Calculation record: formation energy and mean nearest-neighbour distance of crystals of two elements

Listed below are 9 crystals of two elements with their formation energy and mean nearest-neighbour distance, calculated in the unnamed code at the HSE06 level. The mean atomic mass requires no calculation. It is fixed by the formula.

| crystal | structure | formation energy (eV/atom) | mean nearest-neighbour distance (Å) | mean atomic mass (u) |
|---|---|---|---|---|
| Si3As4 | P6_3/m | 0.18 | 2.36 | 54.85 |
| CoSn | P6/mmm | 0.17 | 2.57 | 88.82 |
| PtPb2 | fluorite | -0.27 | 2.92 | 203.16 |
| TiPt | P2_1/m | -1.05 | 2.69 | 121.47 |
| Pd3Sn | Cu3Au type | -0.68 | 2.83 | 109.49 |
| FeSn | CsCl type | 0.93 | 2.66 | 87.28 |
| Al4C3 | R-3m | -0.20 | 1.96 | 20.57 |
| NbPd | P4/nmm | -0.39 | 2.69 | 99.66 |
| Ti2W | Cmcm | 0.16 | 2.60 | 93.19 |

Ordering the crystals by mean atomic mass shows that the formation energy is generally lower where the mean atomic mass is higher. The tendency does not hold for CoSn compared with Al4C3. Although the mean atomic mass of CoSn is higher, at 88.82 u against 20.57 u, its formation energy of 0.17 eV/atom is higher than the -0.20 eV/atom of Al4C3. In the table, the formation energy of FeSn (0.93 eV/atom) is the highest, and that of TiPt (-1.05 eV/atom) the lowest.